Crystals that contain tellurium and their band gaps

Calculations with PW91 in GPAW 26.7.0 provided the band gaps for the 11 crystals that contain tellurium in the following table. Before these calculations, all structures had been relaxed with PBEsol. No calculation is needed for the mean atomic mass, which is determined by the formula.

| crystal | structure | mean atomic mass (u) | band gap (eV) |
|---|---|---|---|
| Ba2TeO5 | C2/c | 60.28 | 2.52 |
| Mg6Te2SeS3 | P3m1 | 48.02 | 1.49 |
| Zn3HgTe4 | Amm2 | 113.39 | 0.60 |
| Mo6SbTe8 | R-3 | 114.55 | 0.00 |
| Pb3Te2S | Cmmm | 151.48 | 0.15 |
| Zn6Te2SeS3 | P3m1 | 68.55 | 0.40 |
| Mg3TeSe2 | P3m1 | 59.74 | 1.57 |
| LiAlTe2 | I-42d | 72.28 | 2.37 |
| Mn2HgTe2Se | P3m1 | 107.44 | 0.00 |
| CrCuTeSe | P3m1 | 80.53 | 0.00 |
| Hg2TeS | R-3m | 140.21 | 0.00 |

There is a tendency for the mean atomic mass to be lower where the band gap is larger. Compared with Mn2HgTe2Se, Pb3Te2S has the larger band gap (0.15 eV against 0.00 eV), but its mean atomic mass, 151.48 u, is higher than the 107.44 u of Mn2HgTe2Se.

Not all of these crystals need to be makeable, and calculations of this kind do not settle the question. Some exist only on paper.